Table of density of states near the Fermi level and work function for films that contain indium

Listed below are the density of states near the Fermi level and work function of 11 films that contain indium, each computed at the r2SCAN+SOC level with the unnamed plane-wave code. Prior to these calculations, the structures were relaxed with r2SCAN.

| crystal | crystal structure | film | DOS within 0.2 eV of the Fermi level (states/eV per atom) | work function (eV) |
|---|---|---|---|---|
| La4InTe3(100) | I4/mmm | 16.0 Å | 0.42 | 3.05 |
| Zr3AlIn2(110) | P4/mmm | 8.7 Å | 0.94 | 3.86 |
| InSnBi(100) | I4mm | 3.6 Å | 0.57 | 3.98 |
| In2Ag(100) | I4/mcm | 13.6 Å | 0.42 | 4.12 |
| Ti3In3Ir2(10-10) | P-62m | 19.0 Å | 0.49 | 4.17 |
| ScInCu(11-20) | P6_3/mmc | 4.5 Å | 0.98 | 4.18 |
| ScInPdPt(110) | F-43m | 6.9 Å | 0.52 | 4.19 |
| In3SbTe2(100) | Immm | 8.6 Å | 0.26 | 4.50 |
| InBiS2(100) | P2_1/m | 12.5 Å | 0.18 | 4.69 |
| InAu3Sb2(110) | I4/mmm | 11.2 Å | 0.44 | 4.70 |
| InPt3(311) | Cu3Au type | 6.0 Å | 0.80 | 4.92 |

No clear relation between the density of states near the Fermi level and the work function was found in this table. With 0.98 states/eV per atom, ScInCu(11-20) showed the highest density of states near the Fermi level of all entries. At the other end, the density of states near the Fermi level of InBiS2(100) was 0.18 states/eV per atom.